## Table of formation energy, mean nearest-neighbour distance and transverse speed of sound for crystals that contain aluminium

For 15 crystals that contain aluminium I ran PBEsol calculations in the unnamed plane-wave code to get the formation energy, mean nearest-neighbour distance and transverse speed of sound. The values are in the table. The mean atomic mass is fixed by the formula, so it is not part of the calculated results.

| crystal | mean atomic mass (u) | formation energy (eV/atom) | mean nearest-neighbour distance (Å) | transverse speed of sound (km/s) |
|---|---|---|---|---|
| Al3Sb5As4P4 (P1) | 69.58 | -0.0562 | 2.502 | 1.8 |
| AlGa2Ag3Se6 (C2) | 80.32 | -0.4318 | 2.469 | 1.8 |
| ZnAl2Te4 (P-42m) | 89.96 | -0.4043 | 2.638 | 2.1 |
| AlGaAg2S4 (P3m1) | 55.09 | -0.5807 | 2.411 | 2.5 |
| TaAl3Rh2 (P4mm) | 77.95 | -0.6676 | 2.562 | 2.9 |
| Ti2Al2RhIrRu2 (I4mm) | 80.87 | -0.9028 | 2.598 | 3.4 |
| TiAl2Rh (P4/mmm) | 51.19 | -0.6373 | 2.739 | 3.4 |
| TaAlO4 (C2/m) | 45.32 | -2.9956 | 1.866 | 3.6 |
| Al2CuRu (P4/mmm) | 54.64 | -0.5110 | 2.561 | 3.6 |
| Li2ZnAl (Pmma) | 26.56 | -0.2172 | 2.626 | 3.7 |
| Al2Ga3InAsN5 (P3) | 43.58 | -0.5923 | 1.990 | 3.8 |
| Al5AsP3N (Imm2) | 31.68 | -0.5677 | 2.256 | 4.1 |
| MnAl3 (Cu3Au type) | 33.97 | -0.1265 | 2.698 | 4.1 |
| Al10WMo (P321) | 45.80 | -0.2003 | 2.734 | 4.5 |
| Sc4AlN5 (C2/m) | 27.68 | -1.8622 | 2.169 | 6.1 |

The mean atomic mass and the transverse speed of sound tend to move in opposite directions in this table, although a few rows break the pattern. I note Al10WMo as an exception. Against Li2ZnAl, it has the higher mean atomic mass (45.80 u against 26.56 u), while its transverse speed of sound is higher (4.5 km/s against 3.7 km/s). I split the table: the 3 crystals that contain nitrogen average 4.7 km/s in transverse speed of sound, the remaining ones 3.1 km/s.